## Table of calculated elastic constant C44, formation energy and Young's modulus: crystals that contain hafnium

The table below lists the elastic constant C44, formation energy and Young's modulus of 13 crystals that contain hafnium. All values were calculated with PET-MAD-S 1.6 in UPET.

```
crystal	structure	C44 (GPa)	formation energy (eV/atom)	Young's modulus (GPa)
HfTi5N6	P-6m2	148	-1.89	452.7
Hf2AsP	P6_3/mmc	127	-1.35	204.3
Hf2TaSi3C6	P3m1	49	-0.20	229.3
ZrHfMo2N4	P-6m2	140	-1.05	369.4
Hf3Al2WC2	P3m1	127	-0.61	276.4
ZrHf2C2N	P3m1	179	-1.45	396.7
HfMoSi	P3m1	83	-0.09	146.3
YHfCu2Si4	P4mm	97	-0.46	182.5
Hf2TiC3	P-3m1	186	-1.08	420.0
Zr4HfN5	R-3m	168	-1.97	326.1
HfTa2NbC4	I4/mmm	113	-0.83	395.8
HfTaNb2N4	P-6m2	176	-1.48	443.4
Hf2Mo2CN3	R-3m	154	-0.94	353.7
```

The formation energy and the elastic constant C44 mostly move in opposite directions. A crystal with a higher formation energy usually has a lower elastic constant C44. Compare Hf2TiC3 and HfTi5N6: the formation energy is higher for Hf2TiC3 (-1.08 eV/atom as opposed to -1.89 eV/atom), yet the elastic constant C44 of Hf2TiC3 is higher, at 186 GPa against 148 GPa. The highest formation energy in the table belongs to HfMoSi (-0.09 eV/atom), and the lowest belongs to Zr4HfN5 (-1.97 eV/atom).